**Point defects in crystals that contain phosphorus: maximum gap near the Fermi level, maximum atomic spin moment and defect formation energy from calculation**

Using VASP 6.6.1, the maximum gap near the Fermi level, maximum atomic spin moment and defect formation energy of the 7 point defects in crystals that contain phosphorus collected in this table were computed with r2SCAN.

\begin{tabular}{lrrrrr}
\hline
crystal & crystal structure & defect & max. gap near the Fermi level (eV) & max. spin moment of an atom (μB) & defect formation energy (eV) \\
\hline
Al5AsP4 & I-4 & Al-on-As antisite, cell of 40 atoms & 0.508 & 0.182 & 4.40 \\
AlInAsP & P3m1 & P interstitial, cell of 37 atoms & 0.566 & 0.218 & 2.80 \\
NaCdP & P6\_3mc & P interstitial, cell of 25 atoms & 0.330 & 0.173 & 1.11 \\
Al5GaP6 & Cm & Al vacancy (site 2 of 5), cell of 35 atoms & 0.998 & 0.292 & 5.40 \\
K4ZnP2 & R-3m & Zn vacancy, cell of 27 atoms & 0.998 & 0.000 & 2.08 \\
SnPS3 & Pc & S-on-P antisite (site 2 of 2), cell of 40 atoms & 1.179 & 0.344 & 2.93 \\
Li3PS4 & I-42m & P-on-S antisite, cell of 32 atoms & 1.611 & 0.338 & 2.65 \\
\hline
\end{tabular}

There is a general tendency for the maximum gap near the Fermi level to be larger where the maximum atomic spin moment is larger. An exception is the Al-on-As antisite in Al5AsP4: its maximum atomic spin moment (0.182 μB) is larger than that of the Zn vacancy in K4ZnP2 (0.000 μB), yet its maximum gap near the Fermi level, 0.508 eV, is smaller than that of the Zn vacancy in K4ZnP2 (0.998 eV).

All defects are treated as neutral. Their energies are given for atoms exchanged with the pure elements.